**Table of maximum gap near the Fermi level and maximum atomic spin moment for point defects in crystals that contain oxygen**

The maximum gap near the Fermi level and maximum atomic spin moment of 9 point defects in crystals that contain oxygen are collected here. Each value is the result of a calculation with HSE06@PBE in GPAW 26.7.0. Before these calculations, the structures had been relaxed with PBE.

| crystal | crystal structure | defect | max. gap near the Fermi level (eV) | max. spin moment of an atom (μB) |
|---|---|---|---|---|
| Y2SiGeO7 | Cm | F-doped, cell of 33 atoms | 3.63 | 0.2 |
| SiO2 | P4_12_12 | 25% Sb | 3.35 | 0.2 |
| MgAs2H4O8 | P-1 | Si-doped, cell of 30 atoms | 4.38 | 0.2 |
| Al2O3 | R3m | 8.33% N, −2% biaxial strain in the (0001) plane | 2.84 | 0.2 |
| ZnBeO2 | I-42d | Au-doped, cell of 32 atoms | 1.61 | 0.3 |
| TeO3 | R-3c | N-doped, cell of 32 atoms | 1.78 | 0.3 |
| LaYTa2O8 | P2 | P-doped, cell of 24 atoms | 1.44 | 0.3 |
| YNbO4 | P2_1 | Nb vacancy, cell of 23 atoms | 2.17 | 0.4 |
| YTaO4 | P2/c | 6.25% N | 2.83 | 0.2 |

The maximum atomic spin moment mostly runs against the maximum gap near the Fermi level. A larger maximum gap near the Fermi level usually comes with a smaller maximum atomic spin moment. Compare the Nb vacancy in YNbO4 with Au-doped ZnBeO2. With 2.17 eV against 1.61 eV, the Nb vacancy in YNbO4 has the larger maximum gap near the Fermi level. Its maximum atomic spin moment, however, is larger, at 0.4 μB against 0.3 μB.